## Crystals of four elements compared by maximum zone-centre phonon frequency without LO shift and volume per atom

For 11 crystals of four elements, the maximum zone-centre phonon frequency without LO shift and volume per atom given here were calculated with PBEsol, using GPAW.

| crystal | max. phonon at Γ, no LO shift (cm⁻¹) | volume per atom (Å³) |
|---|---|---|
| YMgNO (P4/mmm) | 517.1 | 12.482 |
| Sr2H2BrCl (P4mm) | 937.4 | 19.859 |
| GaIn3Sb2As2 (Cm) | 242.8 | 29.681 |
| AlGaIn2S6 (P-6m2) | 447.5 | 20.743 |
| CdHg2Te2S (Imm2) | 236.1 | 31.070 |
| Cs2Mg2SbP (P4mm) | 289.0 | 31.536 |
| Mg3BiAs2P (P-6m2) | 408.6 | 29.110 |
| TiTaW2Mo4 (P4/mmm) | 297.4 | 15.612 |
| K2Ag2TeSe (P4mm) | 143.4 | 27.031 |
| MgTaNbO6 (P4_2nm) | 860.9 | 11.377 |
| CuAsPI (Pmm2) | 299.7 | 20.471 |

A tendency can be seen for the maximum zone-centre phonon frequency without LO shift to be lower in those crystals whose volume per atom is larger. An exception is AlGaIn2S6 compared with TiTaW2Mo4: its volume per atom is larger, 20.743 Å³ against 15.612 Å³, yet its maximum zone-centre phonon frequency without LO shift, 447.5 cm⁻¹, is higher than the 297.4 cm⁻¹ of TiTaW2Mo4. The volume per atom ranges from 11.377 Å³ for MgTaNbO6 to 31.536 Å³ for Cs2Mg2SbP.